Crystals of four elements: calculated elastic constant C11, mean nearest-neighbour distance, shear modulus and elastic constant C44

Below are 15 crystals of four elements. Their elastic constant C11, mean nearest-neighbour distance, shear modulus and elastic constant C44 come from MACE-MPA-0 calculations carried out in MACE.

| crystal | structure | C11 (GPa) | mean nearest-neighbour distance (Å) | shear modulus (GPa) | C44 (GPa) |
|---|---|---|---|---|---|
| Sn2Pb3Se4S | R3m | 72.0 | 3.04 | 21 | 31.4 |
| MnAl9HgMo | P-6m2 | 125.9 | 2.62 | 14 | 8.7 |
| Ga2Fe3Co3Ag2 | P4mm | 185.6 | 2.57 | 45 | 43.5 |
| V2Ga2CoRe3 | R3m | 404.0 | 2.55 | 94 | 82.1 |
| CaLiNiP2 | I-4m2 | 167.6 | 2.47 | 57 | 60.0 |
| Co3PtSiS2 | R-3m | 187.6 | 2.28 | 40 | 53.7 |
| Sr2ZrSnO6 | Fm-3m | 292.1 | 2.24 | 86 | 73.3 |
| BaCaSn2O6 | P4/mmm | 262.8 | 2.22 | 80 | 69.5 |
| HfRuPb2O6 | P4/mmm | 263.3 | 2.19 | 70 | 60.6 |
| CaEuTi2O6 | P4/mmm | 329.1 | 2.12 | 102 | 97.0 |
| AlIn3Cd2O8 | R-3m | 215.0 | 2.08 | 49 | 45.2 |
| NaLiTa2O6 | R32 | 264.4 | 2.04 | 86 | 80.2 |
| Zn2GePbO6 | R3 | 279.4 | 1.98 | 65 | 58.4 |
| CaLa2SiO6 | R-3 | 224.1 | 1.98 | 50 | 43.0 |
| ScTiSO6 | P312 | 308.6 | 1.81 | 89 | 81.4 |

The elastic constant C44 and the shear modulus tend to rise together: a higher elastic constant C44 usually means a higher shear modulus. For Co3PtSiS2 and CaLa2SiO6, the elastic constant C44 is 53.7 GPa and 43.0 GPa, and the shear modulus is 40 GPa and 50 GPa. Here the crystal with the higher elastic constant C44 has the lower shear modulus, against the tendency. CaEuTi2O6 has the highest shear modulus in the table, 102 GPa, and MnAl9HgMo the lowest, 14 GPa.